**Computed distance to the site's neighbours and change in volume per atom across sulfur-doped crystals**

Using r2SCAN in VASP 6.6.1, the distance to the site's neighbours and change in volume per atom were calculated for 12 sulfur-doped crystals, and the results are tabulated below.

```
crystal,crystal structure,defect,mean distance to neighbours (Å),change in volume (%)
Mn2B,I4/mcm,"S-doped, cell of 24 atoms",2.2092,2.739
MgTiN2,Pnma,"S-doped, cell of 32 atoms",2.3263,3.754
GaBAsP,R3m,"S-doped, cell of 28 atoms",2.2396,-1.729
Li3Bi,Fm-3m,"S-doped, cell of 32 atoms",2.7161,-2.075
Al4GaInAs6,C222,"S-doped, cell of 24 atoms",2.4647,-0.604
Hf4CN3,Pm-3m,"S-doped, cell of 32 atoms",2.4472,2.615
In5As4P,R3m,"S-doped, cell of 30 atoms",2.6659,0.586
MgAgSb,half-Heusler,"S-doped, cell of 24 atoms",2.7999,-1.135
InTe,rock salt,"S-doped, cell of 32 atoms",2.9473,-1.516
Ba3SnO,Pm-3m,"S-doped, cell of 40 atoms",2.9580,3.632
Ti2InN,P6_3/mmc,"S-doped, cell of 32 atoms",2.2881,3.110
Al4AsP3,Pm,"S-doped, cell of 32 atoms",2.4495,-0.087
```

The change in volume per atom does not follow the distance to the site's neighbours in any clear way here. S-doped Hf4CN3 and S-doped Al4AsP3 have nearly the same distance to the site's neighbours (2.4472 Å and 2.4495 Å) but clearly different change in volume per atom: 2.615 % against -0.087 %.